## Volume per atom and density of crystals of space group Im-3m that contain hydrogen

For 9 crystals of space group Im-3m that contain hydrogen I computed the volume per atom and density with PBE. The calculations were carried out in VASP, and the table summarizes the results. Unlike the other columns, the mean atomic mass is not a result of the calculations but is fixed by the formula.

```
crystal,volume per atom (Å³),density (g/cm³),mean atomic mass (u)
AlH4,7.1,1.4,6.2
Ca3H4,15.8,1.9,17.8
TiH4,7.8,2.2,10.4
Ti4H,14.8,4.3,38.5
ZrH3,8.0,4.9,23.6
Sn3H,26.2,5.7,89.3
BiH4,11.8,6.0,42.6
Sn4H,24.0,6.6,95.2
Pb4H,27.8,9.9,166.0
```

As a rule, though not without exception, a crystal with a larger volume per atom also has a higher mean atomic mass here. An exception is Ca3H4: its volume per atom of 15.8 Å³ is larger than that of BiH4 (11.8 Å³), but its mean atomic mass is lower, 17.8 u compared with 42.6 u. Of the crystals in the table, Pb4H has the largest volume per atom, 27.8 Å³, and AlH4 has the smallest, 7.1 Å³.